Listed are 10 crystals of space group R3 and their mean nearest-neighbour distance and band gap. The calculations used PBEsol and were carried out in Quantum ESPRESSO 7.5.

| crystal | mean nearest-neighbour distance (Å) | band gap (eV) |
|---|---|---|
| Sc4AlGa3O12 | 1.97 | 3.994 |
| YAlGaBiO6 | 1.99 | 2.881 |
| Li7BiO6 | 1.93 | 2.117 |
| LiNb2AgO6 | 1.96 | 2.108 |
| Si3Sn3N8 | 1.81 | 1.452 |
| ZnCd5S6 | 2.44 | 1.155 |
| TiIn3O6 | 2.05 | 0.000 |
| CsLiBi2O6 | 2.17 | 0.000 |
| TiAl3O6 | 1.88 | 0.000 |
| TiGa3O6 | 1.94 | 0.000 |

Among these crystals, ZnCd5S6 has the largest mean nearest-neighbour distance (2.44 Å) and Si3Sn3N8 the smallest mean nearest-neighbour distance (1.81 Å). Between the band gap and the mean nearest-neighbour distance, this table shows no clear connection. In the series TiAl3O6 1.88 Å, TiGa3O6 1.94 Å, TiIn3O6 2.05 Å, only one element changes, moving down its group, and the mean nearest-neighbour distance increases every time.